Listed below are the minimum direct gaps of 11 crystals that contain gallium. The values were calculated with GPAW 26.7.0 at the PBEsol+D3 level. The crystal structures had been relaxed beforehand with PBEsol. The mean atomic mass is not a calculated result but follows directly from the chemical formula.

| crystal | minimum direct gap (eV) | mean atomic mass (u) |
|---|---|---|
| Al3GaO6 (R3) | 4.86 | 24.67 |
| Al2GaInO6 (Pm) | 1.96 | 33.45 |
| Ga2O3 (C2/m) | 2.25 | 37.49 |
| Ga2O3 (Cmcm) | 1.46 | 37.49 |
| AlGaIn2O6 (R3) | 2.30 | 42.23 |
| AlGaInN3 (P2_1) | 1.71 | 42.26 |
| GaCuCl4 (Cmmm) | 0.17 | 45.84 |
| Ga3InP4 (P-4m2) | 1.34 | 55.99 |
| GaInP2 (I-42d) | 1.14 | 61.62 |
| NaGaSe2 (I-42d) | 1.77 | 62.66 |
| Ga5As3P2 (Cm) | 0.99 | 63.53 |

A larger minimum direct gap is generally accompanied by a lower mean atomic mass, although the trend is not strict. This tendency is not followed by NaGaSe2 and GaCuCl4. Although the minimum direct gap of NaGaSe2 is larger (1.77 eV against 0.17 eV), its mean atomic mass of 62.66 u is higher than the 45.84 u of GaCuCl4. A further exception was found for AlGaIn2O6 and Al2GaInO6. The larger minimum direct gap was obtained for AlGaIn2O6 (2.30 eV against 1.96 eV), yet its mean atomic mass (42.23 u) is higher than that of Al2GaInO6 (33.45 u). The 4 crystals that contain aluminium show a mean minimum direct gap of 2.71 eV, compared with 1.30 eV for the remaining ones. Among the crystals listed, Al3GaO6 exhibits the largest minimum direct gap, at 4.86 eV, while GaCuCl4 exhibits the smallest, at 0.17 eV. Whether all of these crystals can be synthesised is not established by calculations of this kind, and some are known only in theory.